### Results for oxygen vacancies: defect formation energy and maximum gap near the Fermi level

We computed defect formation energy and maximum gap near the Fermi level with PBEsol in GPAW 26.7.0 for 8 oxygen vacancies, and the table gives the results.

```
crystal,crystal structure,defect,defect formation energy (eV),max. gap near the Fermi level (eV)
SiO2,C2,"O vacancy (site 3 of 5), cell of 23 atoms",1.307,4.835
Si3SnO8,C2,"O vacancy (site 4 of 4), cell of 23 atoms",3.525,3.815
MgZnO2,R-3m,"O vacancy, cell of 27 atoms",5.142,2.461
SrTiO3,cubic perovskite,"O vacancy, cell of 34 atoms",5.142,2.204
Ta3SbO10,Pm,"O vacancy (site 6 of 10), cell of 27 atoms",3.895,2.073
SnSiO4,P2_1,"O vacancy (site 3 of 4), cell of 23 atoms",3.351,1.949
K2TaNbO6,Pm,"O vacancy (site 1 of 5), cell of 29 atoms",5.726,1.793
ZnAl4CdO8,Cm,"O vacancy (site 2 of 8), cell of 27 atoms",5.841,0.978
```

Looking at the maximum gap near the Fermi level, the O vacancy in SiO2 sits at the top with 4.835 eV, while the O vacancy in ZnAl4CdO8 is at the bottom with 0.978 eV. On the whole, a crystal with a larger maximum gap near the Fermi level usually has a lower defect formation energy. Look at the O vacancy in MgZnO2 and the O vacancy in SnSiO4 to see that the rule is not strict: the O vacancy in MgZnO2 has a larger maximum gap near the Fermi level (2.461 eV against 1.949 eV), but a higher defect formation energy (5.142 eV against 3.351 eV). Averaged over the 3 crystals that contain silicon, the maximum gap near the Fermi level is 3.533 eV, compared with 1.902 eV for the rest. The defects are neutral, and their energies are for atoms exchanged with the pure elements.